**Table of mean nearest-neighbour distance, formation energy and density: crystals of space group I4mm**

Below are the mean nearest-neighbour distance, formation energy and density of 11 crystals of space group I4mm, as calculated using MACE-MPA-0 in MACE. Whether each of these crystals can actually be prepared is not shown by such calculations, and some of them are purely hypothetical.

```
crystal,mean nearest-neighbour distance (Å),formation energy (eV/atom),density (g/cm³)
KNa2CuO2,2.15,-1.22,2.838
Sc4AlIn2N7,2.16,-1.15,5.467
In4Tl4IBr4Cl3,3.26,-0.88,5.554
ZrHfN2O,2.05,-2.21,5.841
ScGaInSb3,2.88,-0.26,5.985
SrPd2SbAs,2.77,-0.76,7.415
SrRhPbO4,2.14,-1.55,7.612
GdIrSi3,2.50,-0.82,8.291
HfFeCu6Sb4,2.67,0.06,8.668
HfRuPb2O6,2.17,-1.91,9.662
CoPt3Si4,2.40,-0.54,11.421
```

A larger mean nearest-neighbour distance tends to go with a higher formation energy, although not in every case. In4Tl4IBr4Cl3 and HfFeCu6Sb4 are an exception: the mean nearest-neighbour distance of In4Tl4IBr4Cl3 is larger (3.26 Å against 2.67 Å), but its formation energy of -0.88 eV/atom is lower than that of HfFeCu6Sb4 (0.06 eV/atom).

The comparison of HfRuPb2O6 with KNa2CuO2 also runs counter to the pattern. The mean nearest-neighbour distance is larger for HfRuPb2O6 (2.17 Å against 2.15 Å), whereas the formation energy of HfRuPb2O6 is lower (-1.91 eV/atom against -1.22 eV/atom). At the top of the range for mean nearest-neighbour distance is In4Tl4IBr4Cl3, with 3.26 Å. At the bottom is ZrHfN2O, with 2.05 Å.